For 11 crystals of space group Pmmm that contain germanium, the table gives density and mean nearest-neighbour distance. The values come from r2SCAN calculations that I run in the unnamed plane-wave code.

| crystal | density (g/cm³) | mean nearest-neighbour distance (Å) |
|---|---|---|
| Ge2Pb2Te3Se | 7.11 | 3.061 |
| Cd2Ge2Te3Se | 6.57 | 2.931 |
| Zr2SiGe | 6.24 | 2.739 |
| HfWSiGe | 11.81 | 2.646 |
| Zr3GeO8 | 6.23 | 2.125 |
| Hf3GeO8 | 8.61 | 2.011 |
| GeSnO4 | 6.57 | 1.945 |
| Ti3GeO8 | 4.69 | 1.927 |
| TiGe3O8 | 5.67 | 1.889 |
| ZrSiGe2O8 | 5.46 | 1.871 |
| SiGe3O8 | 5.80 | 1.842 |

Of all the crystals here, HfWSiGe comes out with the highest density (11.81 g/cm³), while Ti3GeO8 has the lowest (4.69 g/cm³). The mean nearest-neighbour distance and the density mostly go together. A larger mean nearest-neighbour distance usually comes with a higher density. Zr2SiGe and Hf3GeO8 go against this: Zr2SiGe has the larger mean nearest-neighbour distance (2.739 Å against 2.011 Å), yet its density is lower, 6.24 g/cm³ against 8.61 g/cm³. The mean density is 6.15 g/cm³ among the crystals that contain oxygen (there are 7) and 7.93 g/cm³ among the others. Take Ti3GeO8 4.69 g/cm³, Zr3GeO8 6.23 g/cm³, Hf3GeO8 8.61 g/cm³: one element moves down its group, and each step raises the density.